Notes on distance to the site's neighbours and maximum gap near the Fermi level of point defects in crystals that contain carbon

This table holds the distance to the site's neighbours and maximum gap near the Fermi level of 11 point defects in crystals that contain carbon, calculated with r2SCAN in GPAW.

| crystal | crystal structure | defect | mean distance to neighbours (Å) | max. gap near the Fermi level (eV) |
|---|---|---|---|---|
| Si6Ge5C | Cm | 20% P | 2.30 | 0.472 |
| Si2GeC | I-42d | P-doped, cell of 32 atoms | 2.33 | 0.558 |
| GeC | P3m1 | 20% Sb | 2.43 | 0.727 |
| HfSiC2 | R3m | 7.14% P, +2.25% biaxial strain in the (0001) plane | 2.38 | 0.810 |
| ZrC | P6_3mc | Sn-doped, cell of 36 atoms | 2.21 | 0.942 |
| SnC | zinc blende | Al-doped, cell of 32 atoms | 2.06 | 1.238 |
| SiC | wurtzite | V-doped, cell of 36 atoms | 1.97 | 1.268 |
| ZrSiC2 | R3m | In-doped, cell of 28 atoms | 2.31 | 1.346 |
| C | Ia-3 | Al-doped, cell of 32 atoms | 1.87 | 1.550 |
| Si4SnC5 | P3m1 | 8.33% Ga | 2.05 | 1.755 |
| CaC2 | C2/c | 25% N | 1.21 | 1.976 |

On the whole, the maximum gap near the Fermi level is smaller where the distance to the site's neighbours is larger. One pair that does not fit is HfSiC2 with 7.14% P (distance to the site's neighbours 2.38 Å, maximum gap near the Fermi level 0.810 eV) and Si6Ge5C with 20% P (distance to the site's neighbours 2.30 Å, maximum gap near the Fermi level 0.472 eV). The distance to the site's neighbours of HfSiC2 with 7.14% P is larger, and still its maximum gap near the Fermi level is larger. Taking only the 3 crystals that contain germanium, I get a mean maximum gap near the Fermi level of 0.586 eV, against 1.361 eV for all other entries.